### Results for crystals that contain lutetium: bulk modulus, Young's modulus, maximum zone-centre phonon frequency without LO shift and Poisson's ratio

This table gives calculated values, not measured ones: the bulk modulus, Young's modulus, maximum zone-centre phonon frequency without LO shift and Poisson's ratio of 18 crystals that contain lutetium, obtained with PET-OMat-S in UPET 0.3.1.

| crystal | bulk modulus (GPa) | Young's modulus (GPa) | max. phonon at Γ, no LO shift (cm⁻¹) | Poisson's ratio |
|---|---|---|---|---|
| Lu3AsSe3 (R3m) | 50 | 68 | 190 | 0.2747 |
| Lu3Sc5S (P-62m) | 52 | 73 | 231 | 0.2654 |
| GdLuTe2 (R-3m) | 58 | 55 | 145 | 0.3435 |
| LuHg (CsCl type) | 69 | 78 | 76 | 0.3112 |
| LuYFe4 (F-43m) | 69 | 109 | 250 | 0.2368 |
| LuAl3 (Cu3Au type) | 79 | 149 | 272 | 0.1868 |
| LuAl2 (cubic Laves) | 82 | 151 | 412 | 0.1937 |
| Lu2AgGe2 (P4/mbm) | 83 | 133 | 235 | 0.2333 |
| LuScGaAu (F-43m) | 84 | 76 | 166 | 0.3504 |
| LuIn2Pt (P4/mmm) | 87 | 79 | 155 | 0.3471 |
| LuH2 (fluorite) | 88 | 144 | 1188 | 0.2294 |
| Lu2Pd2Sn (P4/mbm) | 91 | 97 | 170 | 0.3225 |
| LuNiSb (half-Heusler) | 101 | 166 | 187 | 0.2248 |
| LuPd2 (I4/mmm) | 110 | 69 | 145 | 0.3953 |
| Lu2FeCoC2 (Pmmm) | 140 | 166 | 855 | 0.3024 |
| LuFe4P12 (Im-3) | 152 | 278 | 404 | 0.1942 |
| Lu2Fe3Si5 (Ibam) | 158 | 250 | 430 | 0.2360 |
| LuPt5 (P6/mmm) | 186 | 186 | 246 | 0.3334 |

Where the maximum zone-centre phonon frequency without LO shift is higher, the Young's modulus is mostly higher too. Counter to this tendency, the Young's modulus of LuYFe4 (109 GPa) is lower than that of LuNiSb (166 GPa), even though the maximum zone-centre phonon frequency without LO shift of LuYFe4 is higher (250 cm⁻¹ vs 187 cm⁻¹). A further exception is LuH2. Compared with LuPt5, it shows a higher maximum zone-centre phonon frequency without LO shift (1188 cm⁻¹ versus 246 cm⁻¹) but a Young's modulus that is lower (144 GPa versus 186 GPa). For LuAl2 and LuFe4P12, the Young's modulus differs clearly (151 GPa and 278 GPa), although the maximum zone-centre phonon frequency without LO shift is nearly the same (412 cm⁻¹ and 404 cm⁻¹). The maximum zone-centre phonon frequency without LO shift ranges from 76 cm⁻¹ for LuHg to 1188 cm⁻¹ for LuH2.